The table below gives the band gap, Young's modulus and Debye temperature for 11 crystals of space group I4/mmm. All numbers come from WC calculations run in SIESTA.

| crystal | band gap (eV) | Young's modulus (GPa) | elastic Debye temperature (K) |
|---|---|---|---|
| BaLi2Se2 | 1.6 | 63.82 | 277.6 |
| Zr2N2O | 1.5 | 100.94 | 377.2 |
| Y2GaN3 | 0.6 | 261.74 | 584.6 |
| BaCu2Se2 | 0.4 | 60.27 | 222.4 |
| Sc2GaN3 | 0.3 | 351.70 | 788.1 |
| MoSi2 | 0.0 | 431.36 | 750.5 |
| NbSi2 | 0.0 | 326.16 | 660.1 |
| Cu5Ag3 | 0.0 | 134.41 | 316.4 |
| WSi2 | 0.0 | 456.23 | 614.2 |
| BaAu2Se2 | 0.0 | 50.85 | 162.2 |
| Sn | 0.0 | 38.47 | 155.0 |

The Young's modulus and the Debye temperature seem to rise together. There may be exceptions to this. One exception can be seen when WSi2 is compared with Sc2GaN3. WSi2 has the higher Young's modulus, 456.23 GPa against 351.70 GPa. But its Debye temperature is lower, 614.2 K against 788.1 K. A mean Debye temperature of 674.9 K is found for the 3 crystals that contain silicon. The remaining crystals give a mean of 360.4 K.